# Minimum direct gaps for a set of crystals that contain oxygen

Here we list minimum direct gaps for 6 crystals that contain oxygen. The calculations used AK13 and were run in VASP. Before these calculations, all structures had been relaxed with r2SCAN+D3(BJ). Unlike the other values, the mean atomic mass does not come from the calculations. It is fixed by the formula.

| crystal | structure | minimum direct gap (eV) | mean atomic mass (u) |
|---|---|---|---|
| HfTiO6 | Pm | 2.701 | 40 |
| TiSb2O6F2 | P-3m1 | 2.481 | 39 |
| TiAs2O6F2 | P-3m1 | 2.888 | 30 |
| TiP2O6F2 | P-3m1 | 2.687 | 22 |
| TiN2O6F2 | P-3m1 | 1.743 | 19 |
| H4C9N2O | C2/m | 2.129 | 10 |

The minimum direct gap is largest for TiAs2O6F2 and smallest for TiN2O6F2. The values are 2.888 eV and 1.743 eV. As a rule of thumb, a larger minimum direct gap comes with a higher mean atomic mass in this table. Some crystals do not follow it. TiAs2O6F2 is an exception. Its minimum direct gap is larger than that of HfTiO6 (2.888 eV against 2.701 eV). Yet its mean atomic mass is lower: 30 u against 40 u. HfTiO6 and TiP2O6F2 have nearly the same minimum direct gap (2.701 eV and 2.687 eV). Their mean atomic mass differs clearly: 40 u against 22 u. In the series TiN2O6F2 1.743 eV, TiP2O6F2 2.687 eV, TiAs2O6F2 2.888 eV, TiSb2O6F2 2.481 eV, one element moves down its group. The minimum direct gap does not change in one direction.